Table of ionisation energy, surface energy, electron affinity and mean nearest-neighbour distance for films with (11-20) faces

Calculations with PBEsol, performed in GPAW, provide the ionisation energy, surface energy, electron affinity and mean nearest-neighbour distance of the 13 films with (11-20) faces tabulated below.

| crystal | crystal structure | film | ionisation energy (eV) | surface energy (J/m²) | electron affinity (eV) | mean nearest-neighbour distance (Å) |
|---|---|---|---|---|---|---|
| AlBBiAs(11-20) | R3m | 5.9 Å | 4.478 | 0.62 | 4.380 | 2.14 |
| In2BiP(11-20) | R3m | 6.6 Å | 4.606 | 0.41 | 4.491 | 2.63 |
| GeSe(11-20) | R3m | 15.7 Å | 4.763 | 0.36 | 4.288 | 2.59 |
| SiC2(11-20) | P-3m1 | 4.4 Å | 4.793 | 1.93 | 4.621 | 1.57 |
| GaSb(11-20) | wurtzite | 6.5 Å | 4.963 | 0.51 | 4.489 | 2.63 |
| GaInAs2(11-20) | R3m | 6.2 Å | 4.989 | 0.62 | 4.708 | 2.50 |
| AlInAs2(11-20) | P3m1 | 12.4 Å | 5.099 | 0.56 | 4.036 | 2.49 |
| CdGeN2(11-20) | P3m1 | 6.6 Å | 5.227 | 0.76 | 4.988 | 1.91 |
| Cs2NaBr3(11-20) | P-3m1 | 9.5 Å | 5.534 | 0.14 | 1.663 | 3.19 |
| ZnSiP2(11-20) | P3m1 | 3.7 Å | 5.782 | 0.54 | 4.232 | 2.19 |
| MgZnHgS3(11-20) | P3m1 | 6.0 Å | 5.939 | 0.45 | 3.959 | 2.35 |
| Zn2BeS3(11-20) | P3m1 | 7.3 Å | 6.217 | 0.50 | 3.232 | 2.16 |
| GaInS3(11-20) | R3c | 9.5 Å | 6.481 | 0.49 | 5.386 | 2.34 |

The data suggest an inverse link between mean nearest-neighbour distance and surface energy, in the sense that a lower surface energy is mostly found together with a larger mean nearest-neighbour distance. Against this tendency, GaInAs2(11-20) has a larger mean nearest-neighbour distance than Zn2BeS3(11-20) (2.50 Å and 2.16 Å) but a higher surface energy (0.62 J/m² and 0.50 J/m²). The comparison between GaSb(11-20) and MgZnHgS3(11-20) yields an additional exception, since GaSb(11-20) combines the larger mean nearest-neighbour distance (2.63 Å versus 2.35 Å) with a surface energy that is higher than that of MgZnHgS3(11-20) (0.51 J/m² versus 0.45 J/m²).